**Calculated band gap and electron affinity of films that contain oxygen**

This table holds calculated band gap and electron affinity for 9 films that contain oxygen. The calculations were done in the unnamed plane-wave code at the r2SCAN+rVV10 level. The crystal structures had been relaxed with r2SCAN before these calculations.

```
crystal,crystal structure,film,band gap (eV),electron affinity (eV)
CdHClO(11-20),P6_3mc,3.7 Å,3.999,3.84
NbVO4(110),I4_1md,4.7 Å,0.853,4.79
AlGaO3(010),Cc,5.6 Å,3.710,3.64
CrIn2TeO8(010),Cmmm,6.9 Å,0.382,6.56
PbSO3(010),P2_1/m,5.3 Å,3.752,2.65
TaVO5(010),P2_1/m,3.7 Å,2.266,4.94
TaCrO4(110),I4_1md,7.0 Å,1.745,5.10
Ba2FeBiO6(110),Fm-3m,5.8 Å,1.204,4.31
NbNiO4(001),P2/c,5.0 Å,0.568,6.48
```

No crystal in the table exceeds the band gap of CdHClO(11-20), which is 3.999 eV, and none falls below that of CrIn2TeO8(010), which is 0.382 eV. In most cases, the crystals with a larger electron affinity are those with a smaller band gap. The tendency does not hold for TaVO5(010) and Ba2FeBiO6(110). With 4.94 eV against 4.31 eV, TaVO5(010) has the larger electron affinity, but with 2.266 eV against 1.204 eV, its band gap is larger.